### Band gap, minimum optical phonon frequency, mean nearest-neighbour distance and birefringence for a set of crystals of three elements

Below are 6 crystals of three elements with their band gap, minimum optical phonon frequency, mean nearest-neighbour distance and birefringence, as calculated using the unnamed code with PBEsol.

```
crystal  structure  band gap (eV)  min. optical phonon at Γ (cm⁻¹)  mean nearest-neighbour distance (Å)  birefringence, extraordinary less ordinary index
SrHfO3        R-3c            4.1                            -41.5                                 2.16                                             -0.03
Cs2ZrF6      Fm-3m            7.2                            -31.1                                 2.29                                              0.00
Y2Ti2O7      Fd-3m            2.9                             20.6                                 2.01                                              0.00
CsInS2      I4/mcm            2.1                             46.8                                 2.74                                              0.29
InPS4          I-4            2.2                             79.8                                 2.13                                              0.07
Hf3GeO8      P-43m            4.3                            107.7                                 1.96                                              0.00
```

Birefringence and band gap tend to move in opposite directions here, with some exceptions. One exception: Cs2ZrF6 has the higher birefringence (0.00 against -0.03 for SrHfO3), yet its band gap (7.2 eV) is larger than that of SrHfO3 (4.1 eV). The highest birefringence in the table belongs to CsInS2 (0.29), the lowest to SrHfO3 (-0.03). Averaged over the 3 crystals that contain oxygen, the birefringence is -0.01, against 0.12 for the rest. For band gaps, PBEsol usually underestimates the measured values. Negative entries in the phonon frequency table denote imaginary frequencies. Any such entry means the structure is not stable in this form.